The transverse speed of sound, Poisson's ratio and volume per atom were calculated for 16 crystals that contain molybdenum. The method is PET-OMat-S. The program is UPET. The mean atomic mass is not a calculated result. It follows from the formula. These calculations do not show whether all of these crystals can be made. Some exist only on paper.

| crystal | structure | mean atomic mass (u) | transverse speed of sound (km/s) | Poisson's ratio | volume per atom (Å³) |
|---|---|---|---|---|---|
| Cr2WMoN4 | Cm | 55.0 | 4.39 | 0.246 | 9.227 |
| WMo3N4 | P-6m2 | 66.0 | 3.55 | 0.330 | 10.130 |
| W3MoN4 | P-6m2 | 87.9 | 3.06 | 0.335 | 10.311 |
| WMoN2 | P4/mmm | 77.0 | 2.62 | 0.393 | 10.345 |
| MoSi3C4 | P-43m | 28.5 | 4.91 | 0.278 | 11.246 |
| Ca2NiMoO6 | Fm-3m | 33.1 | 3.77 | 0.300 | 11.976 |
| MoGeO5 | Pmn2_1 | 35.5 | 3.68 | 0.321 | 12.665 |
| ZrHfTiMoO8 | P2 | 45.1 | 2.75 | 0.385 | 13.486 |
| TaVMoO8 | P1 | 41.4 | 3.28 | 0.270 | 13.812 |
| Nb2Cr3Mo | R-3m | 73.0 | 2.52 | 0.386 | 14.852 |
| CrAl8Mo | C2/m | 36.4 | 3.79 | 0.277 | 15.030 |
| Mo3As2P | P-62c | 78.1 | 3.81 | 0.240 | 15.694 |
| TiTaIrMo | F-43m | 129.2 | 2.81 | 0.295 | 15.893 |
| TaW2Mo2 | C2/m | 148.1 | 2.67 | 0.317 | 16.363 |
| Nb3AlAgMo3 | Pmm2 | 87.7 | 2.46 | 0.359 | 16.836 |
| BeMoO4 | F-43m | 28.2 | 3.50 | 0.337 | 19.999 |

Crystals with a higher Poisson's ratio mostly have a lower transverse speed of sound. Compare WMo3N4 and TiTaIrMo. WMo3N4 has a higher Poisson's ratio, 0.330 against 0.295. Yet its transverse speed of sound is higher, 3.55 km/s against 2.81 km/s.